**Computed values of band gaps for crystals that contain hafnium**

The 6 crystals that contain hafnium in the table below are compared by their band gaps, which were computed with ABINIT at the G0W0@PBE level. The crystal structures used here had already been relaxed with r2SCAN before these calculations were carried out. The mean atomic mass is included for comparison, and it is obtained from the chemical formula rather than from the calculations.

```
crystal                    mean atomic mass (u)  band gap (eV)
HfO2 (P4_2/nmc)                            70.2          6.339
HfO2 (fluorite)                            70.2          5.486
CaHfO3 (cubic perovskite)                  53.3          5.164
HfGeO4 (Cmmm)                              52.5          3.291
HfSnO4 (P-4m2)                             60.2          3.196
HfSnTe2Se2 (C2)                           118.4          1.280
```

At 6.339 eV, the band gap of HfO2 (P4_2/nmc) is the largest in the table, whereas HfSnTe2Se2 has the smallest band gap, with 1.280 eV. There is no clear link between the band gap and the mean atomic mass in the data collected here.